## Crystals that contain oxygen: band gaps

We ran LDA calculations in GPAW for 6 crystals that contain oxygen and report their band gaps in the following table. We did not relax the structures with the same method: that step was done with PBE. Unlike the other columns, the mean atomic mass is simply worked out from the formula.

| crystal | structure | band gap (eV) | mean atomic mass (u) |
|---|---|---|---|
| AlAsO4 | P3_121 | 3.76 | 27.7 |
| CaSnO3 | cubic perovskite | 1.24 | 41.4 |
| BaSrTi2O6 | I4mm | 1.77 | 41.7 |
| Ce2ZrO6 | P-3m1 | 1.71 | 51.9 |
| Zn3Cd2SnO6 | P3m1 | 0.00 | 53.0 |
| BaRuO3 | cubic perovskite | 0.00 | 57.3 |

In most cases, the crystal with the higher mean atomic mass has the smaller band gap. Compare BaSrTi2O6 and CaSnO3: BaSrTi2O6 has a higher mean atomic mass, 41.7 u against 41.4 u, and still its band gap of 1.77 eV is larger than the 1.24 eV of CaSnO3.